### Calculated ionisation energy, surface energy and minimum direct gap, films that contain selenium

The table lists ionisation energy, surface energy and minimum direct gap for 9 films that contain selenium. I calculated all values with PBE in GPAW 26.7.0.

| crystal | crystal structure | film | ionisation energy (eV) | surface energy (J/m²) | minimum direct gap (eV) |
|---|---|---|---|---|---|
| Cd4SeS3(010) | Cm | 4.2 Å | 6.077 | 0.245 | 2.27 |
| Mg3Te2Se(10-10) | P6_3mc | 7.8 Å | 5.708 | 0.287 | 2.27 |
| ZnCdSeS(11-20) | P3m1 | 6.1 Å | 5.934 | 0.228 | 2.00 |
| Rb2Se(111) | antifluorite | 4.6 Å | 2.964 | 0.137 | 1.81 |
| In2Se3(100) | Imm2 | 6.2 Å | 5.743 | 0.319 | 1.46 |
| HgSe(10-10) | P3_221 | 12.4 Å | 5.697 | 0.152 | 1.36 |
| Cd4PbSe5(100) | Imm2 | 8.9 Å | 5.176 | 0.226 | 1.29 |
| CdSe2(001) | Pa-3 | 6.7 Å | 5.074 | 0.132 | 1.15 |
| Li3LaSeC(11-20) | P3m1 | 8.1 Å | 3.224 | 0.484 | 1.15 |

A larger minimum direct gap tends to go with a higher ionisation energy, though not in every case. One exception: Rb2Se(111) has a larger minimum direct gap than Cd4PbSe5(100), 1.81 eV against 1.29 eV, but its ionisation energy is lower, 2.964 eV against 5.176 eV.